Calculated minimum direct gap, lattice parameter c, density and lattice parameter b of crystals of space group Aea2

This page collects calculated minimum direct gap, lattice parameter c, density and lattice parameter b for 7 crystals of space group Aea2. The calculations were carried out in VASP at the r2SCAN+D3(BJ) level.

| crystal | minimum direct gap (eV) | c (Å) | density (g/cm³) | b (Å) |
|---|---|---|---|---|
| SO2 | 3.611 | 5.9887 | 2.101 | 5.78 |
| SeO2 | 2.276 | 5.8074 | 3.876 | 5.64 |
| SeI | 1.550 | 5.2861 | 4.909 | 6.78 |
| SI | 1.839 | 5.2289 | 3.992 | 6.85 |
| SBr | 2.367 | 5.1009 | 3.196 | 6.60 |
| SCl | 2.904 | 5.0549 | 2.094 | 6.55 |
| TeI | 1.345 | 4.4854 | 5.537 | 7.27 |

Of all crystals in the table, TeI has the smallest minimum direct gap (1.345 eV) and SO2 the largest (3.611 eV). When the crystals are compared by minimum direct gap, those with the larger values are mostly found to have a lower density. SO2 and SCl go against this. Although the minimum direct gap of SO2 (3.611 eV) is larger than that of SCl (2.904 eV), a higher density is obtained for SO2: 2.101 g/cm³ against 2.094 g/cm³. The minimum direct gap decreases at every step down the group in the series SCl 2.904 eV, SBr 2.367 eV, SI 1.839 eV.